Calculated volume per atom, density and formation energy of crystals that contain germanium

Below we give the volume per atom, density and formation energy for 8 crystals that contain germanium, as calculated with PET-OMAD-S in UPET.

| crystal | volume per atom (Å³) | density (g/cm³) | formation energy (eV/atom) |
|---|---|---|---|
| ScGeSbTe4 (I-4m2) | 29.4 | 6.1 | -0.386 |
| Ge5Pb3 (Pm) | 28.2 | 7.2 | 0.195 |
| Ca3Ga3GeSn2H3 (R3) | 18.6 | 4.8 | -0.446 |
| SiGeSn (C2/m) | 25.2 | 4.8 | 0.071 |
| NaGe2 (CdI2 type) | 23.4 | 4.0 | -0.056 |
| GeTe (NiAs type) | 26.2 | 6.4 | -0.035 |
| Ge2C (Imma) | 14.8 | 5.9 | 0.513 |
| PdGe (P2_13) | 15.3 | 9.7 | -0.418 |

PdGe has the highest density in the table (9.7 g/cm³), and NaGe2 has the lowest density (4.0 g/cm³). No systematic connection between density and volume per atom appears in these data. The relation between these quantities is simple: density is the mean atomic mass divided by the volume per atom, and a factor of 1.6605 converts u/Å³ to g/cm³.